### A comparison of crystals that contain oxygen by density and mean nearest-neighbour distance

My calculations with CHGNet 0.3.0 in the chgnet package gave the density and mean nearest-neighbour distance of the 11 crystals that contain oxygen shown in the table. The mean atomic mass in the table is not a result of my calculations. It follows directly from the formula of each crystal.

```
crystal    structure  mean atomic mass (u)  density (g/cm³)  mean nearest-neighbour distance (Å)
MnFeBi2O6     P4/mmm                 62.47             8.57                               2.1107
La4Ni3O8      I4/mmm                 57.31             6.88                               2.1784
Y3TaO7        C222_1                 50.88             6.15                               2.1142
Hf2TiGeO8      P-42m                 50.46             7.96                               1.8954
GaInCuO4         R3m                 44.58             6.17                               1.9979
Sr2MnO4       I4/mmm                 42.02             5.20                               2.1122
ZnGa4CdO8      F-43m                 41.76             6.08                               2.0285
Ca2Zn3O5        Immm                 35.63             4.83                               2.0974
Mn3O4          F-43m                 32.69             4.60                               2.0716
Na5CoSO2      P4/mmm                 26.44             2.31                               2.2144
Mg3CuO4        Pm-3m                 25.06             4.34                               2.1245
```

There is a rough trend in the table. The crystals with a higher density usually also have a higher mean atomic mass. I noticed at least one case that does not fit. With 7.96 g/cm³, the density of Hf2TiGeO8 is higher than the 6.88 g/cm³ of La4Ni3O8, but the mean atomic mass of Hf2TiGeO8 is lower, at 50.46 u against 57.31 u. I found that La4Ni3O8 is the less dense crystal even though its atoms are heavier than those of Hf2TiGeO8. This is because each atom in La4Ni3O8 takes up 13.836 Å³, while in Hf2TiGeO8 it takes up 10.531 Å³. As density is mean atomic mass over volume per atom, the extra room is the reason. The density ranges from 2.31 g/cm³ for Na5CoSO2 to 8.57 g/cm³ for MnFeBi2O6.